Substitution energy, density of states near the Fermi level and distance to the site's neighbours across point defects in crystals that contain cobalt

The table below lists the substitution energy, density of states near the Fermi level and distance to the site's neighbours of 16 point defects in crystals that contain cobalt, all calculated with PBE in VASP 6.6.1.

```
crystal      crystal structure                      defect  substitution energy (eV)  DOS within 0.4 eV of the Fermi level (states/eV per atom)  mean distance to neighbours (Å)
Co                         fcc  Al-doped, cell of 27 atoms                    -0.881                                                      1.132                             2.53
Al6Co2Ni3Ir             I4/mmm  Rh-doped, cell of 24 atoms                    -0.777                                                      0.523                             2.54
Ga3CoCu                   P3m1  Ir-doped, cell of 30 atoms                    -0.372                                                      0.331                             2.64
Co3Mo                 P6_3/mmc  Ru-doped, cell of 24 atoms                     0.170                                                      0.935                             2.57
CoNi3Si8                 Pm-3m  Zn-doped, cell of 24 atoms                     0.236                                                      0.224                             2.42
TaNbCo4                  F-43m  Zn-doped, cell of 24 atoms                     0.294                                                      1.466                             2.41
TiNbCo4                  F-43m   V-doped, cell of 24 atoms                     0.467                                                      1.553                             2.76
Al6Co5Ru                P4/mmm  Fe-doped, cell of 24 atoms                     0.479                                                      0.450                             2.47
CoTe2                     Pnnm  Zn-doped, cell of 24 atoms                     0.553                                                      0.693                             2.76
TaNbCo6                 P4/mmm   W-doped, cell of 32 atoms                     0.619                                                      1.050                             2.54
LuGa5Co                 P4/mmm  Sn-doped, cell of 28 atoms                     0.657                                                      0.362                             2.61
Al6CoRh                  P-6m2  Sn-doped, cell of 32 atoms                     1.903                                                      0.275                             2.57
CoNiSi4                   R-3m  Au-doped, cell of 24 atoms                     2.177                                                      0.206                             2.52
CoNi2RuSi8                P2/m  Zn-doped, cell of 24 atoms                     2.443                                                      0.293                             2.50
Co3NiSi4                    R3  Au-doped, cell of 32 atoms                     2.801                                                      0.381                             2.65
CoPtO2                    R-3m  Bi-doped, cell of 28 atoms                     3.326                                                      0.417                             2.24
```

Look at Al-doped Co and Au-doped CoNiSi4: distance to the site's neighbours of 2.53 Å and 2.52 Å, nearly equal, density of states near the Fermi level of 1.132 states/eV per atom and 0.206 states/eV per atom, clearly not. Distance to the site's neighbours and density of states near the Fermi level don't follow each other in any obvious way here. Defect energies are given for neutral defects, with atoms exchanged with the pure elements.